## Calculated band gaps of crystals that contain nitrogen

Below are band gaps for 8 crystals that contain nitrogen, as obtained from calculations with HSE06 in VASP. All structures were first relaxed with r2SCAN and then used as input. Unlike the other columns, the mean atomic mass does not come from the calculations but from the formula.

\begin{tabular}{lrr}
\hline
crystal & mean atomic mass (u) & band gap (eV) \\
\hline
Hf3Si3N8 (P-6) & 52 & 3.53 \\
Zr3VN4 (Pm-3m) & 48 & 0.00 \\
AlIn5As4N2 (Pmm2) & 77 & 0.00 \\
ZrHf2N2 (R3m) & 95 & 0.00 \\
Sc3AlN4 (Pm-3m) & 27 & 1.45 \\
YN (rock salt) & 51 & 1.12 \\
Sc3Si2N3O4 (I-4m2) & 25 & 2.67 \\
TiSiN2O (P2\_1) & 24 & 3.76 \\
\hline
\end{tabular}

Hf3Si3N8 and YN are nearly matched in mean atomic mass, at 52 u and 51 u. Their band gap values, 3.53 eV and 1.12 eV, are not. Crystals with a higher mean atomic mass tend to have a smaller band gap. The tendency does not hold for Hf3Si3N8 compared with Zr3VN4. With mean atomic mass values of 52 u and 48 u, their band gaps are 3.53 eV and 0.00 eV, so the band gap of Hf3Si3N8 is larger. The 3 crystals that contain silicon have a mean band gap of 3.32 eV. For the others the mean is 0.51 eV.